## Calculated values: maximum atomic spin moment, density of states near the Fermi level and Fermi velocity of crystals of two elements

The following table gives calculated maximum atomic spin moment, density of states near the Fermi level and Fermi velocity for 12 crystals of two elements. The calculations used LDA (VWN) as implemented in FLEUR. The crystal structures were relaxed beforehand with rev-vdW-DF2. Unlike the other columns, the mean atomic mass derives from the formula rather than from the calculations.

```
crystal  structure  max. spin moment of an atom (μB)  DOS within 0.2 eV of the Fermi level (states/eV per atom)  mean atomic mass (u)  mean Fermi velocity (×10⁵ m/s)
FeI2     CdI2 type                              3.39                                                       1.27                   103                           0.854
VSe2     CdI2 type                              0.00                                                       0.81                    70                           2.994
FeCl2    CdI2 type                              3.49                                                       0.83                    42                           1.378
FeCl2         R-3m                              3.49                                                       0.83                    42                           1.376
NiO      rock salt                              0.00                                                       0.95                    37                           4.115
FeCl2        P-3m1                              3.49                                                       0.83                    42                           1.368
CrTe2        P-3m1                              2.59                                                       0.53                   102                           4.904
MnS2          R-3m                              2.61                                                       0.54                    40                           2.421
CrSe2    CdI2 type                              2.30                                                       0.62                    70                           3.405
CrS2     CdI2 type                              2.15                                                       0.74                    39                           2.410
MnTe2    CdI2 type                              2.94                                                       0.77                   103                           3.572
FeBr2    CdI2 type                              3.45                                                       1.02                    72                           1.095
```

On the whole, the Fermi velocity falls as the maximum atomic spin moment rises, though the trend admits exceptions. One departure from the trend concerns MnTe2 and CrS2. The maximum atomic spin moment is 2.94 μB for MnTe2 and 2.15 μB for CrS2, while the Fermi velocity is 3.572 ×10⁵ m/s and 2.410 ×10⁵ m/s respectively, so the Fermi velocity of MnTe2 is higher.